### Calculated values: surface energy, mean nearest-neighbour distance and work function of films with (110) faces

Here are surface energy, mean nearest-neighbour distance and work function of 13 films with (110) faces. Every number comes from a PBE calculation in the unnamed code.

```
crystal,crystal structure,film,surface energy (J/m²),mean nearest-neighbour distance (Å),work function (eV)
PbBi(110),P4/mmm,12.5 Å,0.3,3.426,3.844
LaMg(110),CsCl type,14.0 Å,0.8,3.390,3.250
Na2CdSi(110),F-43m,9.9 Å,0.3,2.847,2.697
HfPtBi(110),I4mm,12.1 Å,1.0,2.827,3.919
CeS(110),rock salt,22.1 Å,1.2,2.822,2.438
TiRe2Mo(110),Heusler,6.6 Å,3.1,2.641,4.708
WSiGe(110),I4mm,13.9 Å,1.9,2.581,4.334
HfTiSi2(110),P2_1/m,15.1 Å,2.1,2.518,3.354
Ti3CoPd2Ge3(110),Amm2,5.3 Å,1.8,2.448,4.324
Sc2CN(110),P4/mmm,9.2 Å,1.2,2.247,4.119
TiTaC2(110),P4/mmm,8.8 Å,1.5,2.133,3.802
TiN(110),rock salt,9.0 Å,2.6,2.048,3.062
FeCo3B2(110),Fmm2,5.5 Å,2.6,2.040,4.558
```

Sorting by surface energy roughly reverses the order by mean nearest-neighbour distance, with a higher surface energy usually meaning a smaller mean nearest-neighbour distance. Compare TiRe2Mo(110) with TiTaC2(110): surface energy 3.1 J/m² against 1.5 J/m², so TiRe2Mo(110) has the higher surface energy. Its mean nearest-neighbour distance, 2.641 Å, is still larger than the 2.133 Å of TiTaC2(110). 5 of the crystals contain titanium. Their mean surface energy is 2.2 J/m², compared with 1.2 J/m² for the rest.